This table contains surface energy and density of states near the Fermi level of 19 films with (110) faces. The values come from r2SCAN calculations run in the unnamed plane-wave code.

```
crystal        crystal structure    film  surface energy (J/m²)  DOS within 0.2 eV of the Fermi level (states/eV per atom)
NiSi2(110)              fluorite  13.5 Å                    1.2                                                       0.26
YBi(110)               rock salt  11.0 Å                    1.0                                                       0.28
HfTi2CN2(110)             I4/mmm   8.8 Å                    1.4                                                       0.29
Ti2CN(110)                P4/mmm  10.7 Å                    1.6                                                       0.31
ZrC(110)               rock salt  11.6 Å                    3.5                                                       0.32
Al2CuRu(110)              P4/mmm   6.4 Å                    1.8                                                       0.38
BeNi(110)              CsCl type   7.3 Å                    2.6                                                       0.46
Li(110)                      bcc   4.9 Å                    0.5                                                       0.47
SrZn2Ag(110)              P4/mmm   4.9 Å                    0.4                                                       0.48
Al2RhRu(110)              P4/mmm   8.4 Å                    2.4                                                       0.48
Al4Ni5Cu(110)             P4/mmm   4.1 Å                    1.8                                                       0.59
ZrN(110)               rock salt   4.8 Å                    2.9                                                       0.62
NbO(110)                   Pm-3m   7.9 Å                    2.4                                                       0.65
LaInCu2(110)             Heusler   9.6 Å                    1.0                                                       0.66
In(110)                   I4/mmm   4.9 Å                    0.5                                                       0.66
Nb2Mo3(110)                 C2/m  12.7 Å                    3.1                                                       0.74
Ti5Ru4W(110)              P4/mmm   8.6 Å                    2.8                                                       0.83
Ra(110)                      bcc  17.9 Å                    0.3                                                       1.07
PaSO(110)           half-Heusler   6.3 Å                    0.3                                                       2.06
```

In this table, density of states near the Fermi level and surface energy appear unrelated. NbO(110) and LaInCu2(110) are nearly matched in density of states near the Fermi level, at 0.65 states/eV per atom and 0.66 states/eV per atom. Their surface energy values, 2.4 J/m² and 1.0 J/m², are not.